## Sulfur vacancies: defect formation energy and density of states near the Fermi level

The defect formation energy and density of states near the Fermi level shown for these 13 sulfur vacancies come from PBEsol calculations run in Quantum ESPRESSO 7.5.

```
crystal    crystal structure                                                    defect  defect formation energy (eV)  DOS within 0.4 eV of the Fermi level (states/eV per atom)
CdCu3S4                 P3m1                 S vacancy (site 4 of 4), cell of 31 atoms                          0.93                                                        0.6
TiS                NiAs type                               S vacancy, cell of 35 atoms                          4.36                                                        0.7
TaSnS2              P6_3/mmc                               S vacancy, cell of 31 atoms                          3.66                                                        0.3
TaS2                       –                        S vacancy, sheet, cell of 35 atoms                          2.16                                                        0.5
Ti6SeS5                P-6m2                 S vacancy (site 1 of 3), cell of 35 atoms                          4.39                                                        0.7
LiTiS2                 P-3m1                               S vacancy, cell of 35 atoms                          3.27                                                        0.5
VS2                        –                        S vacancy, sheet, cell of 35 atoms                         -0.11                                                        0.5
Zr2CS               P6_3/mmc                               S vacancy, cell of 31 atoms                          4.33                                                        0.3
NiS                NiAs type                               S vacancy, cell of 35 atoms                          0.30                                                        0.7
Cd3Se2S                P-3m1                               S vacancy, cell of 23 atoms                          2.03                                                        0.1
Hf2S                P6_3/mmc                               S vacancy, cell of 23 atoms                          1.03                                                        0.5
Al4FeHgS8              F-43m       S vacancy (next to 3 Al and 1 Hg), cell of 27 atoms                          1.49                                                        0.2
VWS4                       –  S vacancy (next to 2 V and 1 W), sheet, cell of 35 atoms                          2.22                                                        0.4
```

No clear link between the density of states near the Fermi level and the defect formation energy appears in these data. A mean defect formation energy of 4.01 eV holds for the 3 crystals that contain titanium, and one of 1.80 eV for the others. Defect energies are given for neutral defects, with atoms exchanged with the pure elements.